The maximum atomic spin moment and substitution energy of 6 oxygen-doped crystals that contain fluorine are given below. Each value is a calculated result. The calculations used r2SCAN in VASP.

| crystal | crystal structure | defect | max. spin moment of an atom (μB) | substitution energy (eV) |
|---|---|---|---|---|
| LiF | rock salt | O-doped, cell of 54 atoms | 0.71 | 4.963 |
| CaCrF4 | I4/mcm | O-doped, cell of 24 atoms | 3.74 | 1.294 |
| FeF3 | R-3c | O-doped, cell of 32 atoms | 4.33 | 2.951 |
| CaF2 | fluorite | O-doped, cell of 48 atoms | 0.72 | 4.894 |
| Al2GaF9 | Cmmm | O-doped, cell of 24 atoms | 0.74 | 3.708 |
| AlF3 | R-3c | O-doped, cell of 32 atoms | 0.74 | 3.757 |

The largest maximum atomic spin moment belongs to O-doped FeF3, with 4.33 μB. The smallest belongs to O-doped LiF, with 0.71 μB. The maximum atomic spin moment mostly falls as the substitution energy grows. A few crystals may break this pattern. An exception: O-doped FeF3 has a substitution energy of 2.951 eV, above the 1.294 eV of O-doped CaCrF4. Its maximum atomic spin moment, 4.33 μB, is larger than the 3.74 μB of O-doped CaCrF4.